### Results for crystals of space group C222 that contain tin: density, lattice parameter c, shear modulus and lattice parameter b

The following 7 crystals of space group C222 that contain tin were calculated with PBE in the unnamed plane-wave code, and the table gives their density, lattice parameter c, shear modulus and lattice parameter b.

```json
[
  {"crystal": "WMo2Sn6", "density (g/cm³)": 10.08, "c (Å)": 7.499, "shear modulus (GPa)": 70, "b (Å)": 9.0967},
  {"crystal": "W2MoSn6", "density (g/cm³)": 10.90, "c (Å)": 7.506, "shear modulus (GPa)": 68, "b (Å)": 9.0956},
  {"crystal": "TiSn3O8", "density (g/cm³)": 5.41, "c (Å)": 5.614, "shear modulus (GPa)": 49, "b (Å)": 10.3714},
  {"crystal": "Ti3SnO8", "density (g/cm³)": 4.37, "c (Å)": 5.430, "shear modulus (GPa)": 48, "b (Å)": 10.0754},
  {"crystal": "CoAuSn8", "density (g/cm³)": 8.16, "c (Å)": 6.513, "shear modulus (GPa)": 27, "b (Å)": 11.5412},
  {"crystal": "AuPtSn8", "density (g/cm³)": 8.69, "c (Å)": 6.565, "shear modulus (GPa)": 21, "b (Å)": 11.7602},
  {"crystal": "ZnNiSn8", "density (g/cm³)": 7.17, "c (Å)": 6.479, "shear modulus (GPa)": 15, "b (Å)": 11.8743}
]
```

Every crystal holds the same position whether the table is ordered by lattice parameter c or by density. W2MoSn6 has the highest density in this set (10.90 g/cm³). The lowest value is that of Ti3SnO8 (4.37 g/cm³).